**Band gaps of crystals that contain selenium**

For 7 crystals that contain selenium, we calculated the band gaps. The calculations used HSE06@PBE and were carried out in GPAW. A separate method, PBEsol, was used to relax the structures first. The mean atomic mass is not a computed result. It follows directly from each formula.

```
crystal	band gap (eV)	mean atomic mass (u)
SnPb2TeSe2 (I4mm)	0.20	136
In2HgSe4 (I-4)	1.32	107
Mg2Cd6Te3Se4S (Cm)	1.55	91
ZnCd4Se4S (Cm)	1.55	86
Ga2CdSe4 (I-42m)	1.78	81
KSe (P-62m)	1.62	59
Zn3Be3TeSe3S2 (P31m)	3.56	54
```

At the top of the band gap scale sits Zn3Be3TeSe3S2, with 3.56 eV. At the bottom sits SnPb2TeSe2, with 0.20 eV. As a rule, the band gap is smaller where the mean atomic mass is higher. Compare Ga2CdSe4 with KSe. The mean atomic mass is 81 u for Ga2CdSe4 and 59 u for KSe. The band gap is 1.78 eV for Ga2CdSe4 and 1.62 eV for KSe. So Ga2CdSe4 has the higher mean atomic mass but the larger band gap. On average, the band gap is 2.22 eV for the 3 crystals that contain sulfur. For the rest, it is 1.23 eV.

Not all of these crystals are known to be makeable. Calculations of this kind cannot settle that, and some exist only on paper.